**A comparison of distance to the site's neighbours and gap between filled and empty levels among point defects in crystals that contain oxygen**

The entries of the following table give the distance to the site's neighbours and gap between filled and empty levels of 6 point defects in crystals that contain oxygen, as computed with HSE12s in the unnamed code.

```
crystal  crystal structure                      defect  mean distance to neighbours (Å)  gap between filled and empty levels (eV)
CaMoO4              I4_1/a  Sc-doped, cell of 48 atoms                           2.2737                                     0.000
ZrSiO4            I4_1/amd  Sb-doped, cell of 48 atoms                           2.2224                                     1.302
BiSeO               I4/mmm   S-doped, cell of 30 atoms                           2.2071                                     1.084
ZnO            zinc blende  Mn-doped, cell of 54 atoms                           2.0345                                     2.307
SiO2                  C2/c  Bi-doped, cell of 24 atoms                           2.0662                                     1.787
BaBiO3                 R-3  Se-doped, cell of 30 atoms                           2.7294                                     1.220
```

Sorting the crystals by gap between filled and empty levels reveals a general tendency for the distance to the site's neighbours to be smaller where the gap between filled and empty levels is larger. Comparing Sb-doped ZrSiO4 with S-doped BiSeO shows a departure from the tendency: Sb-doped ZrSiO4 has the larger gap between filled and empty levels (1.302 eV versus 1.084 eV) but the larger distance to the site's neighbours (2.2224 Å versus 2.2071 Å).